**Computed bulk modulus, density and shear modulus of crystals that contain selenium**

We look at 15 crystals that contain selenium in this table. The bulk modulus, density and shear modulus were calculated with MACE-MPA-0, using MACE. The mean atomic mass is listed for comparison. It is worked out from the formula alone.

| crystal | structure | bulk modulus (GPa) | density (g/cm³) | mean atomic mass (u) | shear modulus (GPa) |
|---|---|---|---|---|---|
| Ir3RuSe8 | R-3 | 158.21 | 9.818 | 109 | 95.34 |
| Ge3SeS2 | P-3m1 | 66.57 | 4.742 | 60 | 32.31 |
| Zn2SeS | R3m | 62.28 | 4.572 | 60 | 28.92 |
| Zn4Te2SeS | P2/m | 61.19 | 6.268 | 78 | 26.91 |
| Zn4TeSe3 | P-43m | 52.70 | 5.143 | 78 | 23.65 |
| Mg2Zn3CdSe6 | P3m1 | 49.34 | 4.435 | 69 | 19.57 |
| NaLiV2Se4 | P2/m | 43.26 | 4.548 | 56 | 18.56 |
| Zn3CdHg2Se3S3 | Cm | 48.88 | 5.762 | 87 | 18.28 |
| Mg3Hg3Se4S2 | Cm | 45.59 | 5.257 | 88 | 15.25 |
| Zn3HgTe2SeS | P3m1 | 42.67 | 5.764 | 95 | 15.13 |
| Mg2HgSeS2 | P3m1 | 49.43 | 4.215 | 65 | 14.45 |
| Mg3Te2Se | Imm2 | 40.44 | 3.567 | 68 | 14.13 |
| AlInSe3 | R-3c | 51.76 | 5.357 | 76 | 11.95 |
| Li2HgSiTeSe3 | Cc | 27.45 | 4.701 | 76 | 11.74 |
| Mn2Hg2SeS3 | R3m | 43.15 | 5.572 | 86 | 11.58 |

In most cases a higher density goes with a higher mean atomic mass. Take Ge3SeS2 and Mg2Zn3CdSe6. The density of Ge3SeS2 is higher, 4.742 g/cm³ against 4.435 g/cm³. But its mean atomic mass is lower, 60 u against 69 u.

Heavier atoms do not always mean a denser crystal. In Mg2Zn3CdSe6, the volume per atom is 25.93 Å³, compared with 21.07 Å³ in Ge3SeS2. That larger volume is why Mg2Zn3CdSe6 ends up less dense than Ge3SeS2, despite its heavier atoms. Zn4Te2SeS and Mg3Hg3Se4S2 are another exception. Zn4Te2SeS has the higher density (6.268 g/cm³ against 5.257 g/cm³). Yet its mean atomic mass is lower: 78 u against 88 u. The less dense crystal here is Mg3Hg3Se4S2, even though its atoms weigh more. They simply take up more room, with 27.76 Å³ per atom instead of the 20.79 Å³ found in Zn4Te2SeS. Density is mass over volume, and the volume wins in this case. The 4 crystals that contain magnesium have a mean density of 4.369 g/cm³. For the others the mean is 5.659 g/cm³.